For 10 crystals of space group Pmm2 that contain carbon, the density and volume per atom given here were obtained from calculations with r2SCAN, performed in VASP. Of the quantities listed, the mean atomic mass alone is taken from the formula and not from the calculations.

```
crystal     density (g/cm³)  volume per atom (Å³)  mean atomic mass (u)
Si6GeC5                 3.6                  11.6                 25.10
TiSiC2                  3.7                  11.3                 24.99
Si3GeSnC3               4.6                  13.9                 38.95
ZrSiC2                  4.7                  12.6                 35.83
Si2Ge3Sn2C              5.1                  21.3                 65.44
Nb3AlCN3                7.2                  10.4                 44.97
HfSiC2                  7.7                  12.4                 57.65
TaSiC2                  8.4                  11.6                 58.26
TaNbC2                 10.7                  11.6                 74.47
TaWCN                  15.2                  10.7                 97.70
```

Crystals with a higher mean atomic mass generally have a higher density as well, although the relation is not strict. A counterexample is provided by Si2Ge3Sn2C and HfSiC2. With a mean atomic mass of 65.44 u, Si2Ge3Sn2C exceeds the 57.65 u of HfSiC2 in this respect, yet its density is lower: 5.1 g/cm³, as opposed to 7.7 g/cm³ for HfSiC2.

Although the atoms of Si2Ge3Sn2C are heavier, it is the less dense of the two, because they occupy more space: a volume per atom of 21.3 Å³ against 12.4 Å³ for HfSiC2. Since density equals the mean atomic mass divided by the volume per atom, this larger volume accounts for the result. A comparison of averages gives a mean density of 11.4 g/cm³ for the 3 crystals that contain tantalum, against 5.2 g/cm³ for all other entries.